### Calculated minimum direct gaps for crystals of three elements

The table below lists the minimum direct gaps of 8 crystals of three elements, calculated with LDA in GPAW. The geometries come from an earlier relaxation with HSE06. The mean atomic mass needs no calculation, since it follows from the formula alone.

```
crystal,minimum direct gap (eV),mean atomic mass (u)
MgWN2 (P6_3/mmc),1.706,59.0
Sr2SnO4 (Cmce),3.082,51.1
GaCuS2 (R-3m),1.322,49.3
VTlF8 (Amm2),2.079,40.7
ZnMoO4 (P2/c),2.098,37.6
ZnSiN2 (Pna2_1),3.705,30.4
LiNbO3 (R3c),3.611,29.6
Li2CO3 (P6_3/mcm),4.140,12.3
```

- There is a general tendency for the mean atomic mass to fall as the minimum direct gap rises: a larger minimum direct gap mostly goes with a lower mean atomic mass.
- The trend does not hold everywhere. Compare Sr2SnO4 and VTlF8, with a minimum direct gap of 3.082 eV and 2.079 eV respectively. Although Sr2SnO4 has the larger minimum direct gap, its mean atomic mass of 51.1 u is higher than the 40.7 u found for VTlF8.
- Averaged over the 4 crystals that contain oxygen, the minimum direct gap is 3.233 eV. The remaining crystals average 2.203 eV.